### Results for crystals that contain silicon: minimum direct gaps

Using GPAW at the PBE0@PBE level, we calculated the minimum direct gaps of 9 crystals that contain silicon. The values are listed below. The crystal structures had been relaxed with r2SCAN before these calculations were carried out. Unlike the other columns, the mean atomic mass was not calculated. It is fixed by the formula of each crystal.

| crystal | structure | mean atomic mass (u) | minimum direct gap (eV) |
|---|---|---|---|
| SiGe3O8 | P2 | 31.16 | 5.3 |
| Si6GeC5 | P31m | 25.10 | 2.9 |
| Mg4Si3GeN8 | P1 | 22.89 | 6.2 |
| Li2SiO3 | Cmc2_1 | 14.99 | 8.3 |
| Si5Ge | Imm2 | 35.51 | 2.3 |
| HfSi5N8 | R-3m | 30.78 | 4.0 |
| Si2Sn2SO7 | Cm | 36.47 | 3.0 |
| SiO2 | C222_1 | 20.03 | 8.3 |
| SiC7 | P3m1 | 14.02 | 5.3 |

The 4 crystals that contain oxygen have a mean minimum direct gap of 6.2 eV, compared with 4.1 eV for the others. The minimum direct gap and the mean atomic mass broadly move in opposite directions. A crystal with a larger minimum direct gap will usually have a lower mean atomic mass, though not always. Compare SiGe3O8 with Si6GeC5: SiGe3O8 has the larger minimum direct gap (5.3 eV against 2.9 eV) but the higher mean atomic mass (31.16 u against 25.10 u).